Table of maximum atomic spin moment and band gap for crystals of space group C2/m

Each of the 6 crystals of space group C2/m in this table comes with its maximum atomic spin moment and band gap, as calculated with HSE06 in VASP 6.6.1. The atomic positions and cell shapes come from an earlier relaxation with PBE+D3(BJ).

| crystal | max. spin moment of an atom (μB) | band gap (eV) |
|---|---|---|
| VCl2 | 2.620 | 4.13 |
| NiPS3 | 1.464 | 2.62 |
| CrBr2 | 3.796 | 2.60 |
| CuCl2 | 0.623 | 2.29 |
| VPt2Te6 | 1.971 | 0.00 |
| VPt2Se6 | 1.849 | 0.00 |

Of all the crystals here, CrBr2 has the largest maximum atomic spin moment (3.796 μB) and CuCl2 the smallest (0.623 μB). Whatever the maximum atomic spin moment, the band gap seems to go its own way in this table.